Using GPAW 26.7.0 with PBE, we computed the electron affinity, band gap and ionisation energy for a set of 12 films with (010) faces, listed in the table that follows. Structural relaxation was done in a separate step with r2SCAN, ahead of these calculations.

| crystal | crystal structure | film | electron affinity (eV) | band gap (eV) | ionisation energy (eV) |
|---|---|---|---|---|---|
| Zn2SnO4(010) | Pbam | 14.6 Å | 4.8 | 1.34 | 6.2 |
| MgPbS2(010) | Pmmn | 17.1 Å | 3.2 | 1.48 | 4.6 |
| Ta2O5(010) | Cmmm | 13.1 Å | 4.8 | 0.79 | 5.6 |
| Zn2BeSeS2(010) | Imm2 | 16.7 Å | 3.2 | 2.64 | 5.8 |
| InAlN2(010) | Pna2_1 | 10.0 Å | 4.2 | 1.27 | 5.5 |
| Ga3Sb2P(010) | Imm2 | 6.2 Å | 4.6 | 0.16 | 4.7 |
| SiGeSnN4(010) | P2_1/m | 6.3 Å | 5.0 | 0.70 | 5.7 |
| AlGa3P2N2(010) | Cm | 8.8 Å | 3.9 | 1.41 | 5.3 |
| MgZn2Se3(010) | Imm2 | 18.3 Å | 4.1 | 1.93 | 6.0 |
| Ga3Sb2As(010) | Imm2 | 12.7 Å | 4.2 | 0.37 | 4.6 |
| Al2GaAs3(010) | Imm2 | 12.2 Å | 3.9 | 1.10 | 5.0 |
| CaC2(010) | C2/c | 4.1 Å | 2.5 | 3.38 | 5.9 |

The largest electron affinity belongs to SiGeSnN4(010) and the smallest electron affinity to CaC2(010), with 5.0 eV and 2.5 eV respectively. Sorting the table by electron affinity shows that the band gap mostly goes the other way, so a larger electron affinity tends to go with a smaller band gap. An exception to this trend shows up with Zn2SnO4(010) and Ga3Sb2As(010). Although Zn2SnO4(010) has the larger electron affinity of the two (4.8 eV against 4.2 eV), its band gap is larger, at 1.34 eV against 0.37 eV.